Computed values of substitution energy and change in volume per atom for tin-doped crystals

For 10 tin-doped crystals, the substitution energy and change in volume per atom were calculated with PET-OMat-S in UPET, and the results are collected in the following table.

```
crystal    crystal structure                      defect  substitution energy (eV)  change in volume (%)
Ag5Pb2O6               P-31m  Sn-doped, cell of 26 atoms                      -2.0                 -1.90
Mg6GaSb                 Pmm2  Sn-doped, cell of 32 atoms                      -0.1                  0.05
Al3InAs3P                 Cm  Sn-doped, cell of 32 atoms                       0.7                  0.20
HfSi2                   Cmcm  Sn-doped, cell of 30 atoms                       0.8                  1.84
Ag3AsO4                P-43n  Sn-doped, cell of 32 atoms                       0.9                  0.49
GaInP2                    Pm  Sn-doped, cell of 24 atoms                       1.9                  3.06
Si3Ge3N8                P31c  Sn-doped, cell of 28 atoms                       3.9                  4.37
TaMoN2                 P-3m1  Sn-doped, cell of 32 atoms                       4.4                  2.36
AlInO3                   R3c  Sn-doped, cell of 40 atoms                       4.8                  3.23
Hf4C3N                 Pm-3m  Sn-doped, cell of 32 atoms                       6.0                  0.50
```

The change in volume per atom tends to be larger where the substitution energy is higher. An exception is provided by Sn-doped Hf4C3N and Sn-doped GaInP2. The substitution energy is higher for Sn-doped Hf4C3N, at 6.0 eV compared with 1.9 eV, yet the change in volume per atom of Sn-doped Hf4C3N is smaller, at 0.50 % compared with 3.06 %. The highest substitution energy in the table is found for Sn-doped Hf4C3N (6.0 eV), and the lowest substitution energy for Sn-doped Ag5Pb2O6 (-2.0 eV). A mean substitution energy of 4.8 eV is obtained for the 3 crystals that contain nitrogen, as compared with 1.0 eV for the others. Only neutral defects are considered, and the atoms added or removed are exchanged with the pure elements.